For 15 films with (010) faces, the density of states near the Fermi level and surface energy given below were calculated with PBE using Quantum ESPRESSO 7.5.

| crystal | crystal structure | film | DOS within 0.2 eV of the Fermi level (states/eV per atom) | surface energy (J/m²) |
|---|---|---|---|---|
| TiAl4Cu(010) | Amm2 | 3.9 Å | 0.735 | 1.5 |
| TaNb(010) | Cmme | 9.4 Å | 1.441 | 2.2 |
| HfVO4(010) | Cmmm | 13.3 Å | 0.454 | 0.5 |
| ZrTiNbN3(010) | Imm2 | 6.6 Å | 0.397 | 1.3 |
| TiVSi4(010) | Amm2 | 5.2 Å | 0.766 | 1.9 |
| Ni3PdSiGe(010) | P2_1/m | 3.8 Å | 0.969 | 1.6 |
| MoSi2C3(010) | Imm2 | 14.5 Å | 0.376 | 1.5 |
| AgMo4(010) | Fmmm | 4.4 Å | 0.776 | 2.0 |
| YVSi2(010) | Pmc2_1 | 10.7 Å | 0.868 | 1.4 |
| TiTa(010) | Cmmm | 18.6 Å | 1.794 | 2.1 |
| FeCo(010) | Cmme | 6.0 Å | 0.976 | 2.3 |
| TiSiGe(010) | Imm2 | 7.0 Å | 0.587 | 1.6 |
| CoNiB2(010) | Pmc2_1 | 11.7 Å | 0.541 | 2.2 |
| Ti5CN4(010) | Immm | 6.4 Å | 0.372 | 1.3 |
| SiC(010) | Cm | 8.4 Å | 0.230 | 1.2 |

The density of states near the Fermi level is highest for TiTa(010), with 1.794 states/eV per atom, and lowest for SiC(010), with 0.230 states/eV per atom. Crystals with a higher surface energy generally have a higher density of states near the Fermi level as well.

CoNiB2(010) has a higher surface energy than Ni3PdSiGe(010) (2.2 J/m² against 1.6 J/m²), yet its density of states near the Fermi level is lower, at 0.541 states/eV per atom against 0.969 states/eV per atom. TiSiGe(010) is a further exception when compared with YVSi2(010). Its surface energy is higher, 1.6 J/m² versus 1.4 J/m², but its density of states near the Fermi level is lower, 0.587 states/eV per atom versus 0.868 states/eV per atom. A mean density of states near the Fermi level of 0.326 states/eV per atom applies to the 3 crystals that contain carbon, while the rest average 0.859 states/eV per atom.